For 16 films with (110) faces I give here the electron affinity, ionisation energy and band gap. The values come from my own calculations with SCAN, run in VASP. Before these calculations I relaxed the crystal structures with a different method, PBE.

```
crystal,crystal structure,film,electron affinity (eV),ionisation energy (eV),band gap (eV)
TiPtSi(110),half-Heusler,10.4 Å,4.19,4.386,0.19
HgTe(110),zinc blende,11.8 Å,4.70,5.015,0.32
Sn4PbTe5(110),I4/mmm,9.7 Å,3.90,4.296,0.40
PbSe(110),rock salt,19.8 Å,4.20,4.682,0.48
BP(110),zinc blende,8.0 Å,5.10,5.948,0.85
InAs(110),zinc blende,8.8 Å,4.13,5.100,0.97
YN(110),rock salt,3.5 Å,1.75,2.765,1.02
SiGe(110),zinc blende,"11.9 Å, H-capped",3.43,4.713,1.28
CdTe(110),zinc blende,11.7 Å,3.98,5.484,1.50
PbS(110),rock salt,8.5 Å,3.28,4.896,1.61
AlN(110),zinc blende,4.7 Å,3.45,5.392,1.94
KAg3Se2(110),C2/m,4.2 Å,2.51,4.947,2.43
MgSiN2(110),I-42d,9.8 Å,2.55,5.540,2.99
RbNaICl(110),P4mm,9.7 Å,1.51,5.993,4.48
CsKF2(110),P4/mmm,11.7 Å,0.37,5.581,5.22
SiO2(110),C222_1,4.4 Å,2.69,8.780,6.09
```

No crystal here exceeds the ionisation energy of SiO2(110), which is 8.780 eV, and none falls below that of YN(110), which is 2.765 eV. Where one crystal has a larger band gap than another, its ionisation energy is usually higher too. Compare KAg3Se2(110) and BP(110). Although the band gap of KAg3Se2(110) (2.43 eV) is larger than that of BP(110) (0.85 eV), the ionisation energy of KAg3Se2(110) (4.947 eV) is lower than that of BP(110) (5.948 eV).